The values in the table below are the formation energy and net spin moment per atom of 9 crystals that contain copper, calculated with PBE using Quantum ESPRESSO 7.5. The mean atomic mass is listed only for reference, since it follows from the formula rather than from the calculations.

| crystal | mean atomic mass (u) | formation energy (eV/atom) | net moment per atom (μB) |
|---|---|---|---|
| MgCu2O3 (Pmmn) | 33.23 | -1.2214 | 0.01 |
| Mg2CdCu3O6 (Cm) | 37.30 | -1.1822 | 0.23 |
| Sr2CuWO6 (I4/m) | 51.86 | -2.2325 | 0.08 |
| Ti2CoCu (P4/nmm) | 54.55 | -0.1373 | 0.28 |
| VCoCu (I4mm) | 57.81 | 0.0140 | 0.31 |
| Co3Ni4Cu (P4mm) | 59.39 | 0.0282 | 0.95 |
| AlInFe2Cu2 (P-6m2) | 63.43 | 0.0804 | 0.78 |
| CoNi2Cu4Ir (Pm) | 77.84 | 0.0554 | 0.38 |
| MnCoCu3Pd3 (P-4m2) | 77.97 | -0.0432 | 0.84 |

The net spin moment per atom and the mean atomic mass broadly go together here, so that a larger net spin moment per atom usually comes with a higher mean atomic mass. Not every pair fits, though. Co3Ni4Cu has a net spin moment per atom of 0.95 μB and CoNi2Cu4Ir one of 0.38 μB, so Co3Ni4Cu is the one with the larger net spin moment per atom, and still its mean atomic mass of 59.39 u is lower than the 77.84 u of CoNi2Cu4Ir.

If you separate out the 3 crystals that contain oxygen, their mean net spin moment per atom is 0.11 μB, against 0.59 μB for the remaining ones. No crystal in the table has a net spin moment per atom above that of Co3Ni4Cu, which is 0.95 μB, or below that of MgCu2O3, which is 0.01 μB.